# The elastic constant C12, density and volume per atom of crystals of space group R3m

The table below lists the elastic constant C12, density and volume per atom of 20 crystals of space group R3m, all calculated with Stillinger-Weber in LAMMPS.

```
crystal       C12 (GPa)  density (g/cm³)  volume per atom (Å³)
Zn4HgTe2Se3       55.66              6.1                  25.8
Cd8Te3Se4S        31.65              5.7                  29.6
Zn4HgS5           61.08              5.0                  20.8
Zn4CdSe3S2        46.59              5.0                  22.6
Zn3Cd5Se7S        40.60              5.5                  25.4
Zn2Hg6Te6SeS      36.87              7.6                  30.4
Zn2Hg3Se2S3       51.93              6.8                  24.2
HgCdSe2           36.14              7.0                  27.9
Zn7Se2S5          63.74              4.5                  20.7
Cd2Hg5Se7         37.47              7.5                  28.0
Cd2Hg3Se2S3       40.70              6.9                  26.2
Cd3Hg4Se3S4       40.55              6.8                  26.2
Zn3Cd5SeS7        44.13              4.8                  23.2
Cd2Hg5S7          46.84              6.9                  25.0
Hg4Te2SeS         37.92              8.1                  29.9
Zn2Hg3Te4Se       37.12              7.3                  30.2
Zn2Cd5Se6S        38.97              5.5                  25.7
Zn3CdHgS5         61.38              5.1                  21.7
Zn7Se5S2          54.03              5.0                  21.9
Hg2TeSe           35.92              8.2                  30.8
```

The highest elastic constant C12 in the table belongs to Zn7Se2S5, at 63.74 GPa, and the lowest to Cd8Te3Se4S, at 31.65 GPa. As a general trend, a crystal with a higher elastic constant C12 tends to have a smaller volume per atom. Compare Zn4HgTe2Se3 with Zn3Cd5SeS7. The elastic constant C12 is 55.66 GPa for Zn4HgTe2Se3 and 44.13 GPa for Zn3Cd5SeS7, so Zn4HgTe2Se3 has the higher elastic constant C12, but its volume per atom is larger: 25.8 Å³ against 23.2 Å³. A further exception is Zn2Hg6Te6SeS, which has a higher elastic constant C12 than Cd8Te3Se4S (36.87 GPa compared with 31.65 GPa) but a larger volume per atom (30.4 Å³ compared with 29.6 Å³). Of the crystals in the table, 17 contain selenium. Their elastic constant C12 averages 42.94 GPa, against 56.43 GPa for the others.